Densities of states near the Fermi level in crystals of space group P-6m2, computed values

Calculated values only: densities of states near the Fermi level of 9 crystals of space group P-6m2, obtained with GPAW at the PBE level. Relaxation of the structures was done separately, with PBEsol, before the runs listed here. No calculation lies behind the mean atomic mass. It is fixed by the composition in the formula.

```
crystal    DOS within 0.2 eV of the Fermi level (states/eV per atom)  mean atomic mass (u)
TiWN2                                                           0.22                 64.93
NbW4C5                                                          0.26                 88.83
TiMoN2                                                          0.35                 42.96
WMo3N4                                                          0.36                 65.96
Al7Ag                                                           0.39                 37.09
TaCrMo2N4                                                       0.47                 60.11
TiCrN2                                                          0.49                 31.97
Zr3Ta2C5                                                        0.53                 69.56
BaY2Zr                                                          1.33                101.59
```

No clear relation between density of states near the Fermi level and mean atomic mass shows up in this table. The density of states near the Fermi level ranges from 0.22 states/eV per atom for TiWN2 to 1.33 states/eV per atom for BaY2Zr.